## Densities of states near the Fermi level for a set of crystals of space group P-6m2

Table contents: densities of states near the Fermi level of 11 crystals of space group P-6m2, from WC calculations performed with GPAW. Geometries were taken from a preceding r2SCAN relaxation. Unlike the other columns, the mean atomic mass follows from the chemical formula rather than from calculation.

```
crystal    mean atomic mass (u)  DOS within 0.2 eV of the Fermi level (states/eV per atom)
Sc2GaP3                   42.09                                                       0.24
Al6CuIr                   52.21                                                       0.33
TiAlWC                    67.67                                                       0.55
Hf2NbMoN4                 75.23                                                       0.42
ZrTaAlC                   77.79                                                       0.38
TaAlMoC                   78.97                                                       0.44
Zn3TlAs2P                 83.05                                                       0.47
TiRuWC                    86.20                                                       0.53
W4MoN5                    90.13                                                       0.54
TiTaWC                   106.17                                                       0.80
NbPt6Mo                  169.92                                                       0.59
```

The density of states near the Fermi level of TiTaWC, 0.80 states/eV per atom, is the maximum of the set. The minimum, 0.24 states/eV per atom, belongs to Sc2GaP3. A higher mean atomic mass is mostly accompanied by a higher density of states near the Fermi level. For TaAlMoC and TiAlWC the trend does not hold: TaAlMoC has the higher mean atomic mass (78.97 u, 67.67 u for TiAlWC), and its density of states near the Fermi level of 0.44 states/eV per atom is lower than the 0.55 states/eV per atom of TiAlWC. The 3 crystals that contain titanium have a mean density of states near the Fermi level of 0.63 states/eV per atom, against 0.43 states/eV per atom for the remainder.